### Computed distance to the site's neighbours and change in volume per atom for a set of point defects in crystals that contain indium

We report the distance to the site's neighbours and change in volume per atom of 12 point defects in crystals that contain indium, calculated at the r2SCAN level with the unnamed code.

\begin{tabular}{lrrrr}
\hline
crystal & crystal structure & defect & mean distance to neighbours (Å) & change in volume (\%) \\
\hline
InCuSe2 & I-42d & Pd-doped, cell of 32 atoms & 2.4881 & -1.797 \\
InPt7 & Fm-3m & Ag-doped, cell of 32 atoms & 2.8072 & -0.530 \\
GaInO3 & P6\_3/mmc & Ni-doped, cell of 40 atoms & 1.9141 & -0.369 \\
AlGaIn2Sb3As & Cm & Hg-doped, cell of 32 atoms & 2.7392 & -0.351 \\
Sc6In2CN & Fm-3m & Cd-doped, cell of 40 atoms & 3.1663 & 0.005 \\
InTe & rock salt & Sn-doped, cell of 32 atoms & 3.1376 & 0.494 \\
YSc2InN4 & I-4m2 & C-doped, cell of 32 atoms & 2.3401 & 0.721 \\
GaIn4Sb5 & R3m & 5\% Te & 2.9465 & 0.957 \\
ZnIn2SnAs4 & I-42m & Cd-doped, cell of 32 atoms & 2.6276 & 1.445 \\
In4SbAs2P & Amm2 & 25\% Sn & 2.7628 & 2.498 \\
InSb & zinc blende & 12.5\% Gd & 2.9708 & 3.216 \\
InN & wurtzite & Cl-doped, cell of 36 atoms & 2.6490 & 4.381 \\
\hline
\end{tabular}

The distance to the site's neighbours is largest for Cd-doped Sc6In2CN, at 3.1663 Å, and smallest for Ni-doped GaInO3, at 1.9141 Å. Comparison of the change in volume per atom with the distance to the site's neighbours reveals no consistent trend across these crystals.